# Electron affinity, mean nearest-neighbour distance and ionisation energy of films that contain silicon

We calculated electron affinity, mean nearest-neighbour distance and ionisation energy for 9 films that contain silicon with PBE. VASP 6.6.1 was used for all runs. The results are listed below.

| crystal | crystal structure | film | electron affinity (eV) | mean nearest-neighbour distance (Å) | ionisation energy (eV) |
|---|---|---|---|---|---|
| SiO2(110) | C222_1 | 13.2 Å | 4.934 | 1.59 | 6.513 |
| Lu2Si2O7(110) | C2/m | 5.3 Å | 2.805 | 1.73 | 6.399 |
| LiSi2N3(110) | – | 9 Å, Li at the surface | 1.915 | 1.75 | 5.513 |
| Y2Si2O7(110) | – | 11 Å, O at the surface | 2.095 | 1.75 | 6.307 |
| HfSiO4(100) | I-4m2 | 5.6 Å | 2.664 | 1.77 | 5.919 |
| Si3Pb2C5(100) | C2 | 15.0 Å | 3.093 | 1.93 | 4.026 |
| Si5SnC2(010) | Cm | 3.6 Å | 4.132 | 1.95 | 5.017 |
| Cd2Si2As3P(11-20) | – | 8 Å, P at the surface | 4.581 | 2.38 | 4.981 |
| CdSiAs2(110) | I-42d | 4.2 Å | 4.335 | 2.39 | 5.356 |

CdSiAs2(110) has the largest mean nearest-neighbour distance in the table, at 2.39 Å. SiO2(110) has the smallest, at 1.59 Å. Crystals with a higher ionisation energy mostly have a smaller mean nearest-neighbour distance. An exception: CdSiAs2(110) has a higher ionisation energy than Si3Pb2C5(100) (5.356 eV against 4.026 eV), yet its mean nearest-neighbour distance of 2.39 Å is larger than the 1.93 Å of Si3Pb2C5(100).